This table gives calculated values of the density, transverse speed of sound and volume per atom for 10 crystals of two elements, with every calculation done in UPET 0.3.1 at the PET-OMAD-S level.

\begin{tabular}{lrrrr}
\hline
crystal & structure & density (g/cm³) & transverse speed of sound (km/s) & volume per atom (Å³) \\
\hline
WB & I4\_1/amd & 15.71 & 3.4 & 10.3 \\
NbC & zinc blende & 6.29 & 3.0 & 13.8 \\
HfSi2 & Cmcm & 8.16 & 3.3 & 15.9 \\
Ta3Nb & P2/m & 14.96 & 1.3 & 17.6 \\
AlAs & NiAs type & 4.70 & 2.4 & 18.0 \\
MoSn2 & P6\_222 & 9.67 & 2.7 & 19.1 \\
BaAl4 & Fmmm & 3.55 & 2.7 & 22.9 \\
In2Au & antifluorite & 10.13 & 1.2 & 23.3 \\
HgTe & rock salt & 10.10 & 1.3 & 27.0 \\
SrCl2 & Pnnm & 2.70 & 1.9 & 32.5 \\
\hline
\end{tabular}

The volume per atom and the transverse speed of sound appear to be inversely linked, since a larger volume per atom generally comes with a lower transverse speed of sound in this set. An example that breaks the trend is BaAl4, whose volume per atom of 22.9 Å³ is larger than the 17.6 Å³ of Ta3Nb, but whose transverse speed of sound of 2.7 km/s is higher than the 1.3 km/s of Ta3Nb. The two ends of the range of transverse speed of sound are WB, with the highest transverse speed of sound of 3.4 km/s, and In2Au, with the lowest transverse speed of sound of 1.2 km/s. With a volume per atom of 22.9 Å³, BaAl4 is very close to In2Au at 23.3 Å³, yet the transverse speed of sound of BaAl4 is 2.7 km/s compared with 1.2 km/s for In2Au.